## Films with (001) faces: surface energy, density of states near the Fermi level and mean nearest-neighbour distance

The table below lists the calculated surface energy, density of states near the Fermi level and mean nearest-neighbour distance of 8 films with (001) faces. All values were obtained with LDA in SIESTA.

```
crystal         crystal structure    film  surface energy (J/m²)  DOS within 0.2 eV of the Fermi level (states/eV per atom)  mean nearest-neighbour distance (Å)
TaW2(001)                    Fmmm   6.7 Å                    3.9                                                        0.9                               2.7179
WMo2(001)                    Fmmm  13.3 Å                    3.4                                                        0.8                               2.6592
TaC(001)                rock salt  13.4 Å                    2.0                                                        0.3                               2.1547
Zn2Ni3Sn2(001)               C2/m   9.4 Å                    1.8                                                        0.5                               2.4065
NiSi(001)                   P2_13   4.5 Å                    1.5                                                        0.4                               2.2602
LiZn(001)                   Fd-3m   5.9 Å                    1.4                                                        0.4                               2.5344
CoSb2(001)                 P2_1/c   5.8 Å                    1.1                                                        0.7                               2.4319
ScS(001)                rock salt   7.7 Å                    0.8                                                        0.5                               2.4740
```

Broadly speaking, density of states near the Fermi level and mean nearest-neighbour distance increase together in this table. One departure from the rule concerns Zn2Ni3Sn2(001) and LiZn(001). Although Zn2Ni3Sn2(001) has the higher density of states near the Fermi level (0.5 states/eV per atom, compared with 0.4 states/eV per atom), its mean nearest-neighbour distance of 2.4065 Å is smaller than the 2.5344 Å of LiZn(001).